We calculated the effective electron mass, density and band gap of 19 crystals that contain strontium with WC, using SIESTA, and collected the results in this table.

| crystal | structure | electron mass (mₑ) | density (g/cm³) | band gap (eV) |
|---|---|---|---|---|
| SrHfTiPbO6 | F-43m | 0.7 | 7.93 | 2.5 |
| Ba2SrCaO8 | Immm | 0.6 | 5.02 | 2.6 |
| Sr2Cl2O | Cmmm | 0.6 | 3.80 | 3.3 |
| BaSrHfTiO6 | Pmmm | 0.6 | 6.91 | 2.3 |
| Sr2Br2O | Cmmm | 0.6 | 4.60 | 3.2 |
| Sr3HfTi2O9 | P-3m1 | 0.6 | 6.07 | 2.2 |
| Sr2ZrTiO6 | Amm2 | 0.6 | 5.25 | 2.3 |
| SrH2 | Pnma | 0.6 | 3.48 | 2.9 |
| SrO | rock salt | 0.5 | 5.09 | 3.2 |
| SrHfO3 | R3m | 0.5 | 7.57 | 3.7 |
| BaSr2Hf3O9 | Cmmm | 0.5 | 7.87 | 3.6 |
| BaSrTiSnO6 | F-43m | 0.5 | 6.18 | 2.9 |
| BaSrPb2O6 | Imm2 | 0.4 | 7.77 | 0.3 |
| Sr3P2O8 | R-3m | 0.4 | 4.63 | 5.6 |
| Sr2ScTaO6 | Pmm2 | 0.4 | 6.29 | 1.3 |
| SrBiSbO6 | P312 | 0.4 | 6.09 | 1.3 |
| Sr2SnO4 | I4/mmm | 0.4 | 5.64 | 2.5 |
| BaSrZn2O4 | Amm2 | 0.3 | 6.01 | 2.2 |
| Sr2AsBr | R-3m | 0.2 | 4.27 | 1.4 |

The density ranges from 3.48 g/cm³ for SrH2 up to 7.93 g/cm³ for SrHfTiPbO6. The density doesn't follow the band gap in any obvious pattern across this table. The 5 crystals that contain hafnium have a mean density of 7.27 g/cm³, the others one of 5.29 g/cm³. Band gaps calculated with WC are usually smaller than measured ones.